## Calculated formation energy, mean nearest-neighbour distance and effective hole mass, crystals that contain lead

The table lists formation energy, mean nearest-neighbour distance and effective hole mass for 10 crystals that contain lead. We compute all values with HSE06 in the unnamed plane-wave code.

```
crystal     structure  formation energy (eV/atom)  mean nearest-neighbour distance (Å)  hole mass (mₑ)
Li2HgPbTe4      I-42m                      -0.521                                2.763            0.22
Hg3PbSe4        P-43m                      -0.306                                2.725            1.33
Hg3PbS4         P-43m                      -0.252                                2.611            1.31
Hg3PbTe4        P-43m                      -0.233                                2.899            0.91
MgBePb2As4        I-4                      -0.148                                2.428            0.09
SiSnPb2P4         I-4                       0.065                                2.452            0.43
Sr3PbO4         Pm-3m                      -2.296                                2.582            0.18
CdPbO3            R-3                      -0.915                                2.154            1.29
SiPb2O4        I4/mmm                      -1.619                                2.018            0.74
HgPb3S4         P-43m                      -0.300                                2.696            0.78
```

For the formation energy, SiSnPb2P4 leads the table with 0.065 eV/atom, and Sr3PbO4 comes last with -2.296 eV/atom. For this set, knowing the mean nearest-neighbour distance tells us little about the formation energy. We follow one element down its group while the rest stays fixed: Hg3PbS4 -0.252 eV/atom, Hg3PbSe4 -0.306 eV/atom, Hg3PbTe4 -0.233 eV/atom. The formation energy shows no steady trend. Mean formation energy: -1.610 eV/atom for the 3 crystals that contain oxygen, -0.242 eV/atom for all others. A close match in mean nearest-neighbour distance (2.611 Å for Hg3PbS4, 2.582 Å for Sr3PbO4) goes with a clear difference in formation energy (-0.252 eV/atom against -2.296 eV/atom).